## Computed density and mean nearest-neighbour distance across crystals of space group I4/mmm

Using UPET 0.3.1 with PET-OMat-S, we calculated the density and mean nearest-neighbour distance of 10 crystals of space group I4/mmm. The results are tabulated here. The formula alone determines the mean atomic mass listed in the table.

| crystal | mean atomic mass (u) | density (g/cm³) | mean nearest-neighbour distance (Å) |
|---|---|---|---|
| Ga | 69.72 | 6.1 | 2.99 |
| GdTiGe | 92.58 | 7.1 | 2.84 |
| HfNi2 | 98.63 | 11.6 | 2.65 |
| TiCo3 | 56.17 | 8.0 | 2.53 |
| PrCo2Si2 | 62.99 | 6.7 | 2.46 |
| Ba2La2CdO6 | 69.17 | 5.9 | 2.28 |
| Zr2TiN3 | 45.39 | 6.6 | 2.20 |
| CrN | 33.00 | 6.2 | 2.06 |
| Zr2N2O | 45.29 | 4.2 | 2.05 |
| LuNi2B2C | 54.33 | 8.6 | 1.84 |

Crystals with a higher mean atomic mass tend to have a larger mean nearest-neighbour distance as well. An exception is HfNi2, whose mean atomic mass of 98.63 u exceeds that of Ga (69.72 u), yet whose mean nearest-neighbour distance (2.65 Å) is smaller than that of Ga (2.99 Å). Likewise, Ba2La2CdO6 shows a higher mean atomic mass than TiCo3 (69.17 u versus 56.17 u), while its mean nearest-neighbour distance (2.28 Å) is smaller than that of TiCo3 (2.53 Å).